# Calculated formation energy and band gap for crystals of space group Cm that contain phosphorus

With PBEsol in Quantum ESPRESSO 7.5, we calculate the formation energy and band gap of 21 crystals of space group Cm that contain phosphorus and list them below. The column of mean atomic mass needs no calculation. We read it off the formula.

```
crystal,formation energy (eV/atom),mean atomic mass (u),band gap (eV)
In3AsPN,0.01,77.39,0.0
In4B2As3P3,-0.01,66.55,0.0
AsP2N5,-0.05,25.86,2.4
Al2GaSb3As4P2,-0.10,70.88,0.0
Al2SbAs2P,-0.13,59.42,0.0
In4As3P,-0.19,89.38,0.0
In5As4P,-0.20,90.48,0.0
Al2Ga4SbAs3P2,-0.31,61.78,0.4
Al7InSb2As2P4,-0.34,51.31,0.6
Ga5InP6,-0.35,54.11,1.1
AlInP2,-0.37,50.94,1.5
Zn2CdHgP2BrCl,-0.39,77.63,1.2
Al6GaAs6P,-0.44,50.87,1.3
AlGa2P2N,-0.47,40.40,0.3
Al3As2P,-0.48,43.63,1.3
Al7As3P4,-0.51,38.40,1.3
TaAsP,-0.63,95.62,0.0
Ta3NbAs4P4,-0.63,88.28,0.0
TaNbAs2P2,-0.65,80.94,0.0
Nb4AsP3,-1.01,67.43,0.0
Ga4P3F3,-1.20,42.88,1.9
```

The formation energy ranges from -1.20 eV/atom for Ga4P3F3 to 0.01 eV/atom for In3AsPN. Across the table, the formation energy and the band gap vary without a clear pattern between them. If we take the 3 crystals that contain niobium, their formation energy averages -0.76 eV/atom. The rest average -0.34 eV/atom.